Calculated formation energy, band gap and mean nearest-neighbour distance for crystals of space group C2/c that contain phosphorus

For 13 crystals of space group C2/c that contain phosphorus I give here the formation energy, band gap and mean nearest-neighbour distance. The values come from my own calculations with PBEsol, run in VASP.

| crystal | formation energy (eV/atom) | band gap (eV) | mean nearest-neighbour distance (Å) |
|---|---|---|---|
| Na2Mn3P2Cl2 | −0.3960 | 0.000 | 2.454 |
| Hg2P3Cl | −0.2309 | 1.012 | 2.412 |
| Na2Ni3P2Cl2 | −0.5553 | 0.000 | 2.398 |
| VPO5 | −2.2819 | 1.274 | 1.611 |
| TaPO5 | −2.6673 | 3.637 | 1.649 |
| Na2Co3P2Cl2 | −0.4241 | 0.000 | 2.367 |
| MoP4 | −0.4121 | 0.000 | 2.238 |
| FeP4 | −0.4843 | 0.798 | 2.187 |
| Cd2P3I | −0.2827 | 1.059 | 2.451 |
| Cd2P3Cl | −0.3646 | 1.092 | 2.379 |
| Na2Fe3P2Cl2 | −0.3524 | 0.000 | 2.403 |
| NiP2 | −0.4259 | 0.250 | 2.179 |
| TaP4 | −0.3770 | 0.000 | 2.260 |

I see a general tendency for the mean nearest-neighbour distance to be larger in crystals whose formation energy is higher. The mean nearest-neighbour distance of MoP4 is smaller than that of Na2Ni3P2Cl2 (2.238 Å against 2.398 Å), even though MoP4 has the higher formation energy (−0.4121 eV/atom against −0.5553 eV/atom). No crystal here exceeds the formation energy of Hg2P3Cl, which is −0.2309 eV/atom, and none falls below that of TaPO5, which is −2.6673 eV/atom.

Measured band gaps are usually larger than those calculated with PBEsol.